### Minimum direct gaps in crystals that contain nitrogen

The table lists the minimum direct gaps of 10 crystals that contain nitrogen, calculated with vdW-DF-cx in SIESTA. Before these calculations, all structures were relaxed with PBEsol. Unlike the other quantities, the mean atomic mass is obtained from the formula rather than from the calculations.

```
crystal       structure  minimum direct gap (eV)  mean atomic mass (u)
GaIn3N4          P6_3mc                     0.17                  58.8
CsReN2F2           C2/c                     1.08                  64.2
ScInN2             C2/m                     1.46                  46.9
NbNO             P2_1/c                     1.66                  41.0
CaPCN               R3m                     1.74                  24.3
ZrHf2Si2GeN8         C2                     1.77                  49.2
GaN            wurtzite                     1.96                  41.9
Al4GaInN6            Cm                     2.58                  31.4
Zn2SiGeN4          P2_1                     2.88                  35.9
Si3N4            P6_3/m                     4.39                  20.0
```

Across the table, mean atomic mass and minimum direct gap tend to run in opposite directions: crystals with a higher mean atomic mass mostly have a smaller minimum direct gap. Comparing ZrHf2Si2GeN8 with NbNO gives a counterexample. The mean atomic mass of ZrHf2Si2GeN8 (49.2 u) exceeds that of NbNO (41.0 u), while the minimum direct gap of ZrHf2Si2GeN8 (1.77 eV) is larger than that of NbNO (1.66 eV). A mean minimum direct gap of 3.01 eV is found for the 3 crystals that contain silicon, against 1.52 eV for the rest.